A table of point defects in crystals that contain iodine with their distance to the site's neighbours and change in volume per atom

Here we collect 7 point defects in crystals that contain iodine together with their distance to the site's neighbours and change in volume per atom. Every value was calculated with rev-vdW-DF2, using VASP.

| crystal | crystal structure | defect | mean distance to neighbours (Å) | change in volume (%) |
|---|---|---|---|---|
| PbI2 | P6_3mc | 12.5% Bi | 3.205 | 0.6 |
| CdPb2I6 | P3m1 | Ga-doped, cell of 36 atoms | 3.039 | -1.4 |
| WAsI | Pm | 25% Nb | 2.842 | 3.0 |
| IrTe6I3 | R-3c | Ru-doped, cell of 40 atoms | 2.668 | -0.6 |
| SbI3 | R-3 | Se-doped, cell of 32 atoms | 2.649 | -1.9 |
| BiI | C2/m | S-doped, cell of 24 atoms | 2.628 | -2.7 |
| MoPI | P6_3mc | S-doped, cell of 24 atoms | 2.419 | -1.6 |

Of all the crystals in the table, WAsI with 25% Nb has the largest change in volume per atom, 3.0 %, and S-doped BiI the smallest, -2.7 %. On the whole, the distance to the site's neighbours is larger where the change in volume per atom is larger, although this is a tendency and not a strict rule. One exception: WAsI with 25% Nb has a larger change in volume per atom than PbI2 with 12.5% Bi (3.0 % against 0.6 %), while its distance to the site's neighbours is smaller (2.842 Å against 3.205 Å).